# Films with (110) faces, calculated surface energy, ionisation energy, minimum direct gap and electron affinity

Listed below are 6 films with (110) faces together with their surface energy, ionisation energy, minimum direct gap and electron affinity. All values were calculated with vdW-DF-C09 using SIESTA 5.4.2.

```
crystal	crystal structure	film	surface energy (J/m²)	ionisation energy (eV)	minimum direct gap (eV)	electron affinity (eV)
KH(110)	rock salt	7.9 Å	0.440	3.1	3.12	0.347
InSb(110)	zinc blende	9.2 Å	0.531	4.5	0.79	3.767
MgZnO2(110)	P4/mmm	8.6 Å	1.240	4.6	2.69	3.152
GaAs(110)	zinc blende	4.0 Å	0.677	5.1	1.85	3.579
CdTe(110)	zinc blende	4.7 Å	0.376	5.3	2.14	3.154
GaAgSe2(110)	I-42d	6.3 Å	0.464	5.8	1.51	4.280
```

Among the listed crystals, the minimum direct gap is largest for KH(110), at 3.12 eV, and smallest for InSb(110), at 0.79 eV. A tendency can be seen for the electron affinity to be smaller in crystals whose minimum direct gap is larger. GaAgSe2(110) and InSb(110) go against this. Although the minimum direct gap of GaAgSe2(110) (1.51 eV) is larger than that of InSb(110) (0.79 eV), a larger electron affinity is obtained for GaAgSe2(110): 4.280 eV against 3.767 eV.